Below are 8 films that contain gallium with their electron affinity and band gap, all computed with rev-vdW-DF2 using VASP. The calculations use structures relaxed previously with PBEsol.

```
crystal         crystal structure                    film  electron affinity (eV)  band gap (eV)
Y2ScGaN4(010)                  Cm                   8.1 Å                     3.1            0.6
GaAs(110)             zinc blende                  16.1 Å                     4.3            0.7
AlGa2As3(100)                Imm2                  10.1 Å                     4.5            0.7
GaP(110)                        –  10 Å, P at the surface                     4.6            0.9
LuGaO3(001)                  C2/m                  17.9 Å                     4.9            1.7
Sc2GaN3(10-10)              P-3m1                   5.4 Å                     3.6            1.9
GaAlN2(11-20)                P3m1                   9.4 Å                     3.8            2.3
Ga2O3(0001)                  R-3c                   9.0 Å                     4.3            2.9
```

The largest band gap belongs to Ga2O3(0001), at 2.9 eV, and the smallest band gap to Y2ScGaN4(010), at 0.6 eV. Here the band gap gives no clear indication of the electron affinity.